The mean nearest-neighbour distance, density of states near the Fermi level and density of 11 crystals that contain tungsten were calculated with VASP at the LAK level and are collected in the table. Unlike the other columns, the mean atomic mass comes straight from the formula rather than from the calculations.

```json
[
  {"crystal": "ZrTiWSi6", "structure": "P2", "mean nearest-neighbour distance (Å)": 2.556, "DOS within 0.2 eV of the Fermi level (states/eV per atom)": 0.23, "density (g/cm³)": 6.2, "mean atomic mass (u)": 55},
  {"crystal": "Ti4WC5", "structure": "R-3m", "mean nearest-neighbour distance (Å)": 2.175, "DOS within 0.2 eV of the Fermi level (states/eV per atom)": 0.20, "density (g/cm³)": 7.0, "mean atomic mass (u)": 44},
  {"crystal": "WSi2", "structure": "I4/mmm", "mean nearest-neighbour distance (Å)": 2.595, "DOS within 0.2 eV of the Fermi level (states/eV per atom)": 0.06, "density (g/cm³)": 9.8, "mean atomic mass (u)": 80},
  {"crystal": "WSiGe", "structure": "I4mm", "mean nearest-neighbour distance (Å)": 2.626, "DOS within 0.2 eV of the Fermi level (states/eV per atom)": 0.08, "density (g/cm³)": 10.9, "mean atomic mass (u)": 95},
  {"crystal": "WMo6", "structure": "Fmmm", "mean nearest-neighbour distance (Å)": 2.769, "DOS within 0.2 eV of the Fermi level (states/eV per atom)": 0.50, "density (g/cm³)": 11.0, "mean atomic mass (u)": 109},
  {"crystal": "NbWMo2", "structure": "Heusler", "mean nearest-neighbour distance (Å)": 2.797, "DOS within 0.2 eV of the Fermi level (states/eV per atom)": 0.46, "density (g/cm³)": 11.5, "mean atomic mass (u)": 117},
  {"crystal": "AgW", "structure": "CsCl type", "mean nearest-neighbour distance (Å)": 2.807, "DOS within 0.2 eV of the Fermi level (states/eV per atom)": 1.11, "density (g/cm³)": 14.2, "mean atomic mass (u)": 146},
  {"crystal": "WMo", "structure": "Cmmm", "mean nearest-neighbour distance (Å)": 2.759, "DOS within 0.2 eV of the Fermi level (states/eV per atom)": 0.45, "density (g/cm³)": 14.3, "mean atomic mass (u)": 140},
  {"crystal": "WC", "structure": "WC type", "mean nearest-neighbour distance (Å)": 2.207, "DOS within 0.2 eV of the Fermi level (states/eV per atom)": 0.12, "density (g/cm³)": 15.5, "mean atomic mass (u)": 98},
  {"crystal": "TaW", "structure": "P4/nmm", "mean nearest-neighbour distance (Å)": 2.806, "DOS within 0.2 eV of the Fermi level (states/eV per atom)": 0.68, "density (g/cm³)": 17.2, "mean atomic mass (u)": 182},
  {"crystal": "NbIr6W", "structure": "P-6m2", "mean nearest-neighbour distance (Å)": 2.740, "DOS within 0.2 eV of the Fermi level (states/eV per atom)": 0.43, "density (g/cm³)": 19.8, "mean atomic mass (u)": 179}
]
```

The highest density of states near the Fermi level belongs to AgW (1.11 states/eV per atom), the lowest density of states near the Fermi level to WSi2 (0.06 states/eV per atom). In most cases a crystal with a higher density of states near the Fermi level also has a larger mean nearest-neighbour distance. The tendency does not hold for Ti4WC5 against WSi2: the density of states near the Fermi level is higher for Ti4WC5 (0.20 states/eV per atom against 0.06 states/eV per atom), whereas its mean nearest-neighbour distance is smaller (2.175 Å against 2.595 Å).